For this entry we calculated the distance to the site's neighbours and maximum gap near the Fermi level of 11 point defects in crystals that contain phosphorus, using PBEsol as implemented in GPAW.

| crystal | crystal structure | defect | mean distance to neighbours (Å) | max. gap near the Fermi level (eV) |
|---|---|---|---|---|
| Ga5AsP4 | Imm2 | 10% Si | 2.288 | 0.918 |
| Al2InP3 | I-4m2 | Ge-doped, cell of 30 atoms | 2.394 | 1.420 |
| Al4AsP3 | R3m | Ge-doped, cell of 32 atoms | 2.450 | 0.569 |
| Al3As2P | P3m1 | Ge-doped, cell of 24 atoms | 2.464 | 0.730 |
| AlGa3As3P | Cm | 16.7% Ge | 2.501 | 0.494 |
| Al3In2AsP4 | Imm2 | 12.5% Si | 2.505 | 0.761 |
| AlInAsP | P3m1 | 25% Se, +1% biaxial strain in the (0001) plane | 2.632 | 0.933 |
| CdP2 | I4_122 | In-doped, cell of 24 atoms | 2.653 | 0.368 |
| Al2AsP | R3m | Pb-doped, +0.5% biaxial strain in the (0001) plane, cell of 28 atoms | 2.706 | 1.129 |
| LiZnP | half-Heusler | Pb-doped, cell of 48 atoms | 2.708 | 1.044 |
| K4ZnP2 | R-3m | Ba-doped, cell of 28 atoms | 3.635 | 0.954 |

No crystal in the table has a distance to the site's neighbours above that of Ba-doped K4ZnP2 (3.635 Å) or below that of Ga5AsP4 with 10% Si (2.288 Å). We see no clear connection between the maximum gap near the Fermi level and the distance to the site's neighbours in these crystals. Split the table in two: the 7 crystals that contain arsenic average 2.507 Å in distance to the site's neighbours, and the rest average 2.848 Å.